## The minimum direct gaps of crystals that contain oxygen, as calculated

The following table holds calculated values of the minimum direct gaps for 17 crystals that contain oxygen. The calculations were done with rSCAN in VASP 6.6.1. Before these calculations, the structures were relaxed with PBEsol. The mean atomic mass is not a result of the calculations but follows directly from the formula.

| crystal | structure | minimum direct gap (eV) | mean atomic mass (u) |
|---|---|---|---|
| V2Cd2O7 | C2/m | 2.951 | 39.9 |
| ZrSi2O6 | C2 | 6.029 | 27.0 |
| CdPbSb4O12 | P-31m | 2.783 | 55.5 |
| Mg2Ni3O8 | P6_3mc | 0.816 | 27.1 |
| Ba2ZrPbO6 | P4/mmm | 1.326 | 66.9 |
| CaTaBiO6 | F-43m | 1.471 | 58.4 |
| Zr3TiO8 | Pmm2 | 3.142 | 37.5 |
| Nb2SnO6 | P-3m1 | 1.358 | 44.5 |
| Mg2Al3InO8 | Cm | 3.807 | 26.6 |
| Sc2ZrPbO6 | R32 | 2.756 | 48.4 |
| YNbO4 | P2_1 | 3.247 | 41.0 |
| AlIn3O6 | R3 | 2.502 | 46.7 |
| W2MoO9 | Cmmm | 1.325 | 50.6 |
| TiSiN2O | Cc | 2.813 | 24.0 |
| ZrTiO4 | P2_1/m | 3.764 | 33.8 |
| Tl3Cu5O4 | Cm | 0.580 | 82.9 |
| SnO2 | P4_2/nmc | 1.602 | 50.2 |

A tendency can be seen for the mean atomic mass to be lower where the minimum direct gap is larger. An exception is seen with CdPbSb4O12 and Mg2Ni3O8: CdPbSb4O12 has the larger minimum direct gap (2.783 eV against 0.816 eV), yet its mean atomic mass (55.5 u) is higher than that of Mg2Ni3O8 (27.1 u). The minimum direct gap is largest for ZrSi2O6 (6.029 eV) and smallest for Tl3Cu5O4 (0.580 eV).